I calculated the density of states near the Fermi level and change in volume per atom of 18 point defects in crystals that contain nitrogen with PBEsol in VASP 6.6.1. The results are in the table.

| crystal | crystal structure | defect | DOS within 0.4 eV of the Fermi level (states/eV per atom) | change in volume (%) |
|---|---|---|---|---|
| WN | wurtzite | 5.56% Ti | 0.662 | 0.215 |
| La3InN | P4/mmm | 16.7% Bi, −1.2% biaxial strain in the (001) plane | 0.544 | -0.039 |
| Nb3CN2 | I4/mmm | 3.7% Ta | 0.451 | 0.054 |
| Ti2AlN | P6_3/mmc | 25% Zn | 0.449 | -0.239 |
| W3Mo5N8 | P3m1 | 4.17% O | 0.413 | 0.199 |
| NbCrN | P4/nmm | Ta-doped, cell of 24 atoms | 0.388 | 0.005 |
| TaNb3N4 | P-6m2 | 25% O | 0.376 | 1.505 |
| NbN | WC type | 25% Bi | 0.375 | 11.834 |
| TiNbCN | I-4m2 | 12.5% B | 0.345 | 1.010 |
| ZrHf4N5 | I4/m | 6.67% Cl | 0.326 | 3.136 |
| ZrTiCN | R3m | 25% Sn | 0.314 | 3.683 |
| Zr3HfN4 | C2/m | 12.5% C | 0.290 | 1.032 |
| ZrHfN2 | C2/m | 12.5% C | 0.288 | 1.044 |
| Zr2CN | R-3m | B-doped, cell of 28 atoms | 0.253 | 0.813 |
| Hf4CN3 | I4/mmm | 6.67% B | 0.236 | 0.956 |
| Na3N | P6/mmm | 12.5% O | 0.098 | -0.361 |
| Ga2PN | P3m1 | S-doped, cell of 36 atoms | 0.061 | 0.540 |
| B4PN3 | Pmm2 | Si-doped, cell of 32 atoms | 0.039 | -0.174 |

Across these crystals, the density of states near the Fermi level says little about the change in volume per atom.